## Elastic constant C44, linear thermal expansion coefficient at 300 K and entropy at 298 K of crystals of two elements

This memo covers 7 crystals of two elements. Their elastic constant C44, linear thermal expansion coefficient at 300 K and entropy at 298 K come from PET-OMAD-S calculations run in UPET and are given in the table that follows.

```
crystal    structure  C44 (GPa)  linear thermal expansion at 300 K (×10⁻⁶/K)  entropy at 298 K (J/(K·mol of atoms))
Be5Co          F-43m        125                                        11.46                                  12.89
Al3Pt          P-6m2         35                                        13.66                                  30.70
NbRh3     Cu3Au type        180                                         8.59                                  30.93
InPd3     Cu3Au type         70                                        14.40                                  38.71
Na3As       P6_3/mmc         10                                        24.27                                  40.01
CuI      zinc blende         23                                        13.14                                  44.87
InAu2         I4/mmm         14                                        23.48                                  51.86
```

The elastic constant C44 spans a range from 10 GPa for Na3As up to 180 GPa for NbRh3. In most rows, a larger linear thermal expansion coefficient at 300 K is paired with a lower elastic constant C44. Treat this as a tendency, not a rule. When InPd3 and CuI are compared, the tendency is reversed: InPd3 has the larger linear thermal expansion coefficient at 300 K, 14.40 ×10⁻⁶/K against 13.14 ×10⁻⁶/K, yet its elastic constant C44 is higher, 70 GPa against 23 GPa.